**Data for crystals of space group C2/c: volume per atom and formation energy**

This table contains calculated volume per atom and formation energy for 6 crystals of space group C2/c. Method: PET-MAD-S 1.6+D3(BJ). Code: UPET. Unlike the other columns, the mean atomic mass requires no calculation beyond the formula.

```
crystal	mean atomic mass (u)	volume per atom (Å³)	formation energy (eV/atom)
Sc3InN4	38.21	11.505	-1.7282
Rb2KF3	44.50	20.746	-2.9651
AuSbS3	82.98	22.478	-0.1383
LiSbS2	48.21	20.776	-0.8664
BiAsN2F2	58.32	15.169	-0.7318
YAuS3	76.41	22.640	-1.1975
```

No crystal in the table exceeds YAuS3 in volume per atom (22.640 Å³), and none falls below Sc3InN4 (11.505 Å³). A larger volume per atom mostly goes with a higher mean atomic mass in these crystals.

Counter to this, Rb2KF3 combines a larger volume per atom than BiAsN2F2 (20.746 Å³ against 15.169 Å³) with a lower mean atomic mass (44.50 u against 58.32 u). Averaged over the 3 crystals that contain sulfur, the volume per atom is 21.965 Å³. The average over the others is 15.807 Å³.